For this exercise I calculated the lattice parameter a and density of states near the Fermi level of 7 crystals of space group P3m1 that contain sulfur with PBE+D3(BJ), running VASP, and collected the results in the table below.

```json
[
  {"crystal": "TiNbSnS6", "a (Å)": 3.4587, "DOS within 0.2 eV of the Fermi level (states/eV per atom)": 0.298},
  {"crystal": "TiTaSe2S2", "a (Å)": 3.3706, "DOS within 0.2 eV of the Fermi level (states/eV per atom)": 0.520},
  {"crystal": "HfTeS", "a (Å)": 3.7339, "DOS within 0.2 eV of the Fermi level (states/eV per atom)": 0.227},
  {"crystal": "Nb2SeS3", "a (Å)": 3.3323, "DOS within 0.2 eV of the Fermi level (states/eV per atom)": 0.882},
  {"crystal": "TiReSeS3", "a (Å)": 3.2811, "DOS within 0.2 eV of the Fermi level (states/eV per atom)": 0.656},
  {"crystal": "NbMoSe2S2", "a (Å)": 3.2884, "DOS within 0.2 eV of the Fermi level (states/eV per atom)": 0.469},
  {"crystal": "Zr2TeSe2S", "a (Å)": 3.6668, "DOS within 0.2 eV of the Fermi level (states/eV per atom)": 0.437}
]
```

The lattice parameter a ranges from 3.2811 Å for TiReSeS3 up to 3.7339 Å for HfTeS. A larger lattice parameter a tends to come with a lower density of states near the Fermi level here, although the pattern is not strict. Not every pair fits. The density of states near the Fermi level of TiTaSe2S2 is higher than that of NbMoSe2S2 (0.520 states/eV per atom against 0.469 states/eV per atom), although the lattice parameter a of TiTaSe2S2 is larger (3.3706 Å against 3.2884 Å). The 3 crystals that contain niobium have a mean lattice parameter a of 3.3598 Å. For the others the mean is 3.5131 Å.